**Table of degree of spin polarisation near the Fermi level and density of states near the Fermi level for crystals that contain nickel**

The table lists the degree of spin polarisation near the Fermi level and density of states near the Fermi level of 11 crystals that contain nickel, calculated with rSCAN in GPAW. Before these calculations, the structures had been relaxed using PBEsol. The mean atomic mass is given by the composition alone and requires no calculation of the crystal.

| crystal | degree of spin polarisation (%) | mean atomic mass (u) | DOS within 0.2 eV of the Fermi level (states/eV per atom) |
|---|---|---|---|
| CoNiPtRu (Pmmm) | 18.7 | 103.44 | 0.64 |
| FeCoNiPt (Pmmm) | 39.9 | 92.14 | 0.49 |
| NiPt3 (Cu3Au type) | 45.1 | 160.98 | 1.33 |
| FeNiPt2 (P4/mmm) | 54.1 | 126.17 | 0.55 |
| FeNi3 (Cu3Au type) | 56.2 | 57.98 | 0.57 |
| Fe2Ni (Cmme) | 61.3 | 56.79 | 0.74 |
| NiCu (P3m1) | 66.7 | 61.12 | 0.95 |
| Li2TiNiS4 (P2/m) | 70.6 | 31.09 | 0.14 |
| Ni2Pd (CdI2 type) | 75.5 | 74.60 | 1.24 |
| VNiSi (half-Heusler) | 94.8 | 45.91 | 1.14 |
| NiO (zinc blende) | 100.0 | 37.35 | 0.72 |

Where the degree of spin polarisation near the Fermi level is higher, the mean atomic mass is usually lower. One departure from the trend concerns Ni2Pd and Fe2Ni. The degree of spin polarisation near the Fermi level is 75.5 % for Ni2Pd and 61.3 % for Fe2Ni, while the mean atomic mass is 74.60 u and 56.79 u respectively, so the mean atomic mass of Ni2Pd is higher. Of all entries, the highest degree of spin polarisation near the Fermi level belongs to NiO (100.0 %) and the lowest degree of spin polarisation near the Fermi level to CoNiPtRu (18.7 %). Whether all of these crystals can be prepared is not shown by such calculations, and several exist only in theory.